Minimum direct gap and volume per atom of crystals of three elements

For 11 crystals of three elements, we calculated the minimum direct gap and volume per atom with SCAN+rVV10, using VASP 6.6.1. The results are collected in the table below. The mean atomic mass is given for reference and follows from the formula, not from the calculations.

| crystal | structure | minimum direct gap (eV) | mean atomic mass (u) | volume per atom (Å³) |
|---|---|---|---|---|
| GaAgO2 | I-42d | 0.357 | 52.40 | 13.39 |
| Sn2SeS3 | R-3m | 0.965 | 68.76 | 24.14 |
| MgPb2S3 | Immm | 1.494 | 89.15 | 23.35 |
| CdSiP2 | I-42d | 1.568 | 50.61 | 20.94 |
| AlAgSe2 | R-3m | 1.735 | 73.20 | 22.72 |
| BiFeO3 | R3c | 1.813 | 62.56 | 12.22 |
| KTaO3 | cubic perovskite | 3.193 | 53.61 | 12.60 |
| AlAgO2 | R-3m | 3.208 | 41.71 | 10.86 |
| Al2GaN3 | Imm2 | 3.806 | 27.62 | 10.66 |
| HfSi5N8 | I-4 | 4.019 | 30.78 | 10.34 |
| HfSiO4 | I4_1/amd | 6.409 | 45.10 | 10.55 |

The largest minimum direct gap in the table belongs to HfSiO4 (6.409 eV), and the smallest to GaAgO2 (0.357 eV). A larger volume per atom is mostly accompanied by a smaller minimum direct gap in this set, though not in every case. MgPb2S3 runs against this trend. Its volume per atom is larger than that of GaAgO2 (23.35 Å³ against 13.39 Å³), yet its minimum direct gap is larger (1.494 eV against 0.357 eV).